This table holds mean nearest-neighbour distance and density for 15 crystals that contain tin. The values come from PBE+D3 calculations run in SIESTA 5.4.2. The mean atomic mass is fixed by the chemical formula rather than computed.

```
crystal	mean nearest-neighbour distance (Å)	mean atomic mass (u)	density (g/cm³)
Si2GeSnO8 (Immm)	1.844	31	5.393
Si2SnO6 (C2)	1.678	30	3.651
SiGe5Sn2 (Aem2)	2.522	79	4.926
MgZn2SnO4 (P1)	2.023	42	5.166
SiGe2SnO8 (P2)	1.855	35	5.912
Si2SnS5O (P1)	2.026	39	2.909
SnO2 (P4_2/mnm)	2.105	50	6.494
Si2SnS2O4 (P1)	1.788	34	3.190
Ca2SnO4 (Pbam)	2.189	38	4.665
Zn2SiSnN4 (Pc)	1.902	42	5.702
Ge3Sn3As8 (R3)	2.567	84	5.291
Cu2SnS3 (Cc)	2.319	57	4.683
SiGe5Sn2 (Ama2)	2.524	79	4.900
Si2GeSnO8 (Cmmm)	1.843	31	5.406
SnSiO4 (Cmmm)	1.858	35	5.657
```

The largest mean nearest-neighbour distance in the table belongs to Ge3Sn3As8, at 2.567 Å. At the other end is Si2SnO6, with 1.678 Å. The mean nearest-neighbour distance and the mean atomic mass tend to rise together: a larger mean nearest-neighbour distance usually comes with a higher mean atomic mass. An exception appears with Ca2SnO4 (mean nearest-neighbour distance 2.189 Å, mean atomic mass 38 u) and MgZn2SnO4 (mean nearest-neighbour distance 2.023 Å, mean atomic mass 42 u): the crystal with the larger mean nearest-neighbour distance, Ca2SnO4, has the lower mean atomic mass.